The table below lists the band gaps of 11 crystals of space group I4/mcm that contain oxygen, which I calculated with PBEsol in Quantum ESPRESSO. All structures used here had already been relaxed with PBE. The column with the mean atomic mass comes from the formula alone.

| crystal | mean atomic mass (u) | band gap (eV) |
|---|---|---|
| SrRuO3 | 47 | 0.00 |
| CaIrO3 | 56 | 0.00 |
| CaOsO3 | 56 | 0.00 |
| CaRuO3 | 38 | 0.00 |
| PbTiO3 | 61 | 1.58 |
| SrTiO3 | 37 | 1.86 |
| CaTiO3 | 27 | 2.26 |
| BaZrO3 | 55 | 3.09 |
| LaAlO3 | 43 | 3.46 |
| SrZrO3 | 45 | 3.58 |
| SrHfO3 | 63 | 4.02 |

I see a steady increase of the band gap in SrTiO3 1.86 eV, SrZrO3 3.58 eV, SrHfO3 4.02 eV, where one element moves down its group from one crystal to the next. I see no clear relation between mean atomic mass and band gap in this table. CaOsO3 and BaZrO3 have nearly the same mean atomic mass (56 u and 55 u) but clearly different band gaps (0.00 eV and 3.09 eV). Mean band gap: 0.56 eV for the 4 crystals that contain calcium, 2.51 eV for the others.